Computed Young's modulus, longitudinal speed of sound and maximum zone-centre phonon frequency without LO shift of crystals of space group C2/c

For 10 crystals of space group C2/c, the table gives the Young's modulus, longitudinal speed of sound and maximum zone-centre phonon frequency without LO shift. The values come from calculations with PBEsol, carried out in the unnamed plane-wave code.

```
crystal    Young's modulus (GPa)  longitudinal speed of sound (km/s)  max. phonon at Γ, no LO shift (cm⁻¹)
Fe5B2                     289.75                                 7.0                                 675.5
Co5B2                     265.55                                 6.9                                 653.7
YNbO4                     176.84                                 6.6                                 798.6
SbO2                      154.44                                 5.2                                 756.4
SrCoGe2O6                 113.67                                 5.6                                 786.8
Ge3TeSe2                  107.57                                 4.5                                 177.4
Sr3Si2P4                   83.39                                 5.4                                 492.1
LaNbS4                     72.79                                 5.0                                 416.1
Sr3Si2Sb4                  54.95                                 3.7                                 429.2
AlInSe2                    32.57                                 2.8                                 405.6
```

Of all crystals in the table, YNbO4 has the highest maximum zone-centre phonon frequency without LO shift, at 798.6 cm⁻¹. The lowest maximum zone-centre phonon frequency without LO shift belongs to Ge3TeSe2, at 177.4 cm⁻¹. As a rule, a higher maximum zone-centre phonon frequency without LO shift goes with a higher longitudinal speed of sound, though the rule need not hold for every pair. Compare YNbO4 with Fe5B2. The maximum zone-centre phonon frequency without LO shift is 798.6 cm⁻¹ for YNbO4 and 675.5 cm⁻¹ for Fe5B2. The longitudinal speed of sound, however, is 6.6 km/s for YNbO4 and 7.0 km/s for Fe5B2, so it is lower for YNbO4. The 3 crystals that contain oxygen have a mean maximum zone-centre phonon frequency without LO shift of 780.6 cm⁻¹. The others average 464.2 cm⁻¹.